Computed distance to the site's neighbours and substitution energy in point defects in crystals that contain manganese

Shown below are 12 point defects in crystals that contain manganese with their distance to the site's neighbours and substitution energy. All values were calculated with PBEsol using VASP.

| crystal | crystal structure | defect | mean distance to neighbours (Å) | substitution energy (eV) |
|---|---|---|---|---|
| MnH4Cl2O2 | C2/m | Se-doped, cell of 36 atoms | 2.1542 | 1.968 |
| MnAl6 | Cmcm | Ti-doped, cell of 28 atoms | 2.6423 | 1.280 |
| MnSe | R-3m | I-doped, cell of 28 atoms | 2.9353 | 0.901 |
| MnNi3 | Cu3Au type | Cu-doped, cell of 32 atoms | 2.4755 | 0.590 |
| MnWO4 | P2/c | Mo-doped, cell of 24 atoms | 1.9584 | 0.547 |
| BaMn2Sb2 | I4/mmm | La-doped, cell of 25 atoms | 3.4634 | 0.490 |
| MgMnO2 | C2/m | Cr-doped, cell of 32 atoms | 2.1528 | 0.366 |
| MnCoTe | half-Heusler | Fe-doped, cell of 24 atoms | 2.4953 | 0.319 |
| BaMn2As2 | I4/mmm | Sr-doped, cell of 25 atoms | 3.6596 | 0.273 |
| MnAl12 | Im-3 | Ge-doped, cell of 26 atoms | 2.7790 | 0.232 |
| MnGeO3 | R-3 | B-doped, cell of 40 atoms | 2.1211 | −0.552 |
| MnO2 | P4_2/mnm | Al-doped, cell of 24 atoms | 1.8806 | −2.441 |

The distance to the site's neighbours does not follow the substitution energy in any clear way for these crystals. The substitution energy ranges from −2.441 eV for Al-doped MnO2 to 1.968 eV for Se-doped MnH4Cl2O2.